For 9 films that contain cadmium, we calculated the surface energy, ionisation energy, mean nearest-neighbour distance and minimum direct gap with LDA, using CP2K, and gathered the results in the table.

\begin{tabular}{lrrrrrr}
\hline
crystal & crystal structure & film & surface energy (J/m²) & ionisation energy (eV) & mean nearest-neighbour distance (Å) & minimum direct gap (eV) \\
\hline
CdSnTe2(11-20) & R-3m & 4.4 Å & 0.278 & 5.106 & 2.8087 & 1.2 \\
Cd2TeSe(11-20) & R3m & 4.5 Å & 0.313 & 5.658 & 2.6049 & 2.0 \\
CdAs(010) & Pbca & 7.8 Å & 0.621 & 4.704 & 2.5376 & 0.7 \\
Cd2SeS(11-20) & P3m1 & 8.4 Å & 0.423 & 6.056 & 2.4965 & 1.7 \\
CdCl2(001) & Pnnm & 7.8 Å & 0.390 & 7.715 & 2.4937 & 2.6 \\
CdGeAs2(110) & I-42d & 8.4 Å & 0.675 & 5.027 & 2.4379 & 0.8 \\
ZnCd4Se2S3(100) & Imm2 & 8.2 Å & 0.469 & 5.967 & 2.4156 & 1.6 \\
CdZnS2(11-20) & P3m1 & 5.9 Å & 0.527 & 6.190 & 2.3081 & 2.2 \\
Zn3Cd2Se2S3(11-20) & R3m & 3.9 Å & 0.404 & 6.071 & 2.2951 & 2.5 \\
\hline
\end{tabular}

The ionisation energy generally follows the minimum direct gap. Crystals with a larger minimum direct gap mostly show a higher ionisation energy, even if not all of them do. Cd2TeSe(11-20) and Cd2SeS(11-20) go against this trend. Cd2TeSe(11-20) has the larger minimum direct gap (2.0 eV against 1.7 eV), yet its ionisation energy is lower, at 5.658 eV against 6.056 eV. Averaged over the 3 crystals that contain zinc, the minimum direct gap is 2.1 eV. Averaged over all the others, it is 1.5 eV.